### Computed band gap, volume per atom and formation energy of crystals that contain caesium

This log entry collects the band gap, volume per atom and formation energy of 9 crystals that contain caesium, calculated at the rSCAN level in VASP. The mean atomic mass is not a calculated result but follows directly from the formula.

| crystal | band gap (eV) | mean atomic mass (u) | volume per atom (Å³) | formation energy (eV/atom) |
|---|---|---|---|---|
| Cs2CO3 (P6_3/mcm) | 3.8 | 54.3 | 20.39 | -1.785 |
| Cs2SnCl6 (Fm-3m) | 3.2 | 66.4 | 31.58 | -1.767 |
| Cs2SnBr3Cl3 (Fmm2) | 2.2 | 81.2 | 34.26 | -1.651 |
| CsTlCl3 (Fm-3m) | 1.2 | 88.7 | 34.69 | -1.529 |
| Cs2SnBr6 (Fm-3m) | 1.8 | 96.0 | 36.61 | -1.544 |
| CsSnBr3 (cubic perovskite) | 0.7 | 98.3 | 39.84 | -1.432 |
| CsNaTe (P4/nmm) | 2.5 | 94.5 | 40.71 | -1.201 |
| CsSnIBr2 (P4/mmm) | 0.5 | 107.7 | 42.84 | -1.335 |
| CsSnI3 (cubic perovskite) | 0.5 | 126.5 | 48.90 | -1.155 |

Of all entries, CsSnI3 comes out with the largest volume per atom (48.90 Å³) and Cs2CO3 with the smallest volume per atom (20.39 Å³). There is a general tendency for a larger volume per atom to come with a higher formation energy.

An exception is Cs2SnBr6 against CsTlCl3. Its volume per atom is larger (36.61 Å³ against 34.69 Å³), yet its formation energy is lower (-1.544 eV/atom against -1.529 eV/atom). Mean volume per atom: 39.01 Å³ for the 6 crystals that contain tin, 31.93 Å³ for all others.